# Calculated mean nearest-neighbour distance and effective electron mass for crystals that contain cadmium

This log entry collects the mean nearest-neighbour distance and effective electron mass of 14 crystals that contain cadmium, calculated at the PBEsol level in VASP 6.6.1.

| crystal | mean nearest-neighbour distance (Å) | electron mass (mₑ) |
|---|---|---|
| CdPb3Te2Se2 (P2_1/m) | 2.99 | 0.153 |
| Cd5HgTe6 (P31m) | 2.81 | 0.039 |
| LiCdCl3 (cubic perovskite) | 2.77 | 0.244 |
| Na2CdSnSe4 (I-42m) | 2.73 | 0.176 |
| MnCdTe2 (Cm) | 2.70 | 1.236 |
| Be2Cd3Te5 (R3m) | 2.61 | 0.111 |
| Al2CdSe4 (spinel) | 2.57 | 0.091 |
| MgCd3HgS5 (R3m) | 2.50 | 0.103 |
| Cs3Cd2PbF9 (P-3m1) | 2.44 | 0.520 |
| CdAg2SiSe4 (I-42m) | 2.42 | 0.059 |
| GaCdSbS4 (I-4) | 2.38 | 0.495 |
| Cd2SiGeAs2P2 (C2) | 2.37 | 0.067 |
| LiCd5O3F5 (R3m) | 2.15 | 0.244 |
| CdPbS2O6 (Pm) | 1.73 | 1.091 |

Of all entries, CdPb3Te2Se2 comes out with the largest mean nearest-neighbour distance (2.99 Å) and CdPbS2O6 with the smallest mean nearest-neighbour distance (1.73 Å). No clear relation between effective electron mass and mean nearest-neighbour distance shows up in this table.